## Computed maximum shift of a host atom, defect formation energy and outward shift of the neighbours of point defects in crystals that contain tellurium

For 16 point defects in crystals that contain tellurium, the maximum shift of a host atom, defect formation energy and outward shift of the neighbours were calculated with MACE-MPA-0, using MACE, and are given in the following table.

\begin{tabular}{lrrrrr}
\hline
crystal & crystal structure & defect & max. shift of a host atom (Å) & defect formation energy (eV) & mean outward shift of neighbours (Å) \\
\hline
SiPbTeC & – & Pb vacancy, sheet, cell of 35 atoms & 0.332 & 2.14 & 0.310 \\
ZnCdTe2 & R3m & Cd-on-Te antisite (next to 3 Cd and 1 Zn), −3\% biaxial strain in the (0001) plane, cell of 28 atoms & 0.705 & 1.22 & -0.210 \\
Ge2SnTe2Se & Cm & Te vacancy (site 2 of 2), cell of 23 atoms & 2.295 & 1.66 & -0.489 \\
ReMoTe2S2 & Imm2 & S-on-Re antisite, cell of 24 atoms & 0.235 & 2.49 & -0.040 \\
Bi2Te2Se & – & Te-on-Se antisite, sheet, cell of 35 atoms & 0.100 & 0.48 & 0.096 \\
Sn2TeS3 & Ima2 & S vacancy (site 1 of 2), cell of 23 atoms & 0.470 & 1.09 & 0.130 \\
Mg5Te3Se2 & C2/m & Te vacancy (site 2 of 2), cell of 39 atoms & 0.210 & 2.32 & 0.156 \\
Pb4TeSeS2 & R3m & Te-on-S antisite (site 2 of 2), cell of 32 atoms & 0.147 & 0.43 & 0.140 \\
GeSb2Te4 & R-3m & Te vacancy (next to 3 Ge and 3 Te), cell of 27 atoms & 0.137 & 0.25 & 0.046 \\
ZnTe & wurtzite & Zn vacancy, cell of 35 atoms & 0.149 & 2.00 & -0.129 \\
Zn2TeS & R3m & Zn-on-Te antisite, cell of 28 atoms & 0.088 & 2.52 & -0.014 \\
Hf3Te3Se2S & – & Te vacancy (site 2 of 3), sheet, cell of 26 atoms & 0.275 & 1.85 & 0.261 \\
CaPbTe2 & P4/mmm & Te vacancy (next to 4 Ca and 2 Pb), cell of 31 atoms & 0.145 & 2.70 & 0.066 \\
InBi2SbTe6 & – & Bi vacancy (site 1 of 2), sheet, cell of 19 atoms & 1.668 & 1.77 & -0.008 \\
Ga2Ag2Te3S & C2 & S-on-Te antisite (site 1 of 2), cell of 32 atoms & 0.228 & -0.09 & -0.214 \\
Ba2YInTe5 & Cmc2\_1 & Te-on-In antisite, cell of 36 atoms & 0.245 & 1.63 & 0.137 \\
\hline
\end{tabular}

The outward shift of the neighbours ranges from -0.489 Å for the Te vacancy in Ge2SnTe2Se to 0.310 Å for the Pb vacancy in SiPbTeC. A relation between the defect formation energy and the outward shift of the neighbours is not apparent from these data. Of the crystals listed, 3 contain lead. Their mean outward shift of the neighbours is 0.172 Å, while that of the others is -0.021 Å. The defects are neutral, and their energies refer to atoms exchanged with the pure elements.